For 11 crystals that contain sulfur we compute the volume per atom, band gap and density with HSE06 in the unnamed code. The table gives the values. We compute the mean atomic mass from the formula rather than from the simulations.

<table>
<tr><th>crystal</th><th>structure</th><th>volume per atom (Å³)</th><th>band gap (eV)</th><th>mean atomic mass (u)</th><th>density (g/cm³)</th></tr>
<tr><td>Li2SeC2SN2</td><td>P1</td><td>22.206</td><td>5.4</td><td>22.12</td><td>1.7</td></tr>
<tr><td>Ca2SF2</td><td>P-3m1</td><td>17.425</td><td>4.8</td><td>30.04</td><td>2.9</td></tr>
<tr><td>AgGaS2</td><td>I-42d</td><td>21.771</td><td>2.2</td><td>60.43</td><td>4.6</td></tr>
<tr><td>YScAg2S4</td><td>Cmm2</td><td>20.573</td><td>2.0</td><td>59.73</td><td>4.8</td></tr>
<tr><td>WMoS6</td><td>P4/n</td><td>26.736</td><td>1.9</td><td>59.02</td><td>3.7</td></tr>
<tr><td>ZnGa2CdCu2S6</td><td>P1</td><td>20.146</td><td>1.6</td><td>53.06</td><td>4.4</td></tr>
<tr><td>In2S3</td><td>C2/m</td><td>23.862</td><td>1.4</td><td>65.16</td><td>4.5</td></tr>
<tr><td>Pb6Te3Se2S</td><td>Pmm2</td><td>31.733</td><td>0.8</td><td>151.33</td><td>7.9</td></tr>
<tr><td>GeS2</td><td>rutile</td><td>20.246</td><td>0.2</td><td>45.58</td><td>3.7</td></tr>
<tr><td>Nb6PbS16</td><td>Amm2</td><td>22.732</td><td>0.0</td><td>55.55</td><td>4.1</td></tr>
<tr><td>V3GeS8</td><td>Immm</td><td>18.341</td><td>0.0</td><td>40.16</td><td>3.6</td></tr>
</table>

The volume per atom is largest for Pb6Te3Se2S, at 31.733 Å³, and smallest for Ca2SF2, at 17.425 Å³. In most cases a higher mean atomic mass comes with a larger volume per atom.

ZnGa2CdCu2S6 departs from this tendency. Its mean atomic mass is higher than that of Li2SeC2SN2 (53.06 u against 22.12 u), but its volume per atom is smaller (20.146 Å³ against 22.206 Å³). The mean atomic mass barely separates YScAg2S4 (59.73 u) from WMoS6 (59.02 u), while the volume per atom does: 20.573 Å³ against 26.736 Å³.